Substitution energy and density of states near the Fermi level of phosphorus-doped crystals

The table gives calculated values of the substitution energy and density of states near the Fermi level for 17 phosphorus-doped crystals. The calculations were done in VASP 6.6.1 with r2SCAN.

```
crystal,crystal structure,defect,substitution energy (eV),DOS within 0.4 eV of the Fermi level (states/eV per atom)
Si3GeSn2C4,R3m,"P-doped, cell of 30 atoms",-0.5,0.130
TaNb3N4,Cm,"P-doped, cell of 24 atoms",2.8,0.129
Re3SnTe4S4,R3m,"P-doped, cell of 48 atoms",0.7,0.403
Hf5Te4,I4/m,"P-doped, cell of 27 atoms",-0.5,0.579
Nb3S4,P6_3/m,"P-doped, cell of 28 atoms",0.6,0.387
NbSi5C6,P3m1,"P-doped, cell of 48 atoms",1.8,0.194
TaSi4C5,P3m1,"P-doped, cell of 40 atoms",0.1,0.155
Ti5Se4,I4/m,"P-doped, cell of 27 atoms",0.3,0.778
Nb3Se4,P6_3/m,"P-doped, cell of 42 atoms",0.1,0.424
IrO2,Pa-3,"P-doped, cell of 24 atoms",1.7,0.587
BaRuO3,P6_3/mmc,"P-doped, cell of 30 atoms",4.4,0.594
HfN,rock salt,"P-doped, cell of 32 atoms",3.7,0.285
ThSiS,I4/mmm,"P-doped, cell of 30 atoms",1.7,0.189
ZrB2,P6/mmm,"P-doped, cell of 24 atoms",2.2,0.194
GeSn,Imm2,"P-doped, cell of 30 atoms",0.4,0.130
Ni2B,I4/mcm,"P-doped, cell of 24 atoms",-0.1,0.598
SrPd3O4,Pm-3n,"P-doped, cell of 32 atoms",3.0,0.245
```

In this table, there is no clear relation between the density of states near the Fermi level and the substitution energy. The highest density of states near the Fermi level is found for P-doped Ti5Se4 and the lowest for P-doped TaNb3N4, with values of 0.778 states/eV per atom and 0.129 states/eV per atom. P-doped Si3GeSn2C4 and P-doped TaNb3N4 are almost equal in density of states near the Fermi level, at 0.130 states/eV per atom and 0.129 states/eV per atom, yet they differ clearly in substitution energy, which is -0.5 eV for P-doped Si3GeSn2C4 and 2.8 eV for P-doped TaNb3N4.

The defect energies are for neutral defects, with atoms exchanged with the pure elements.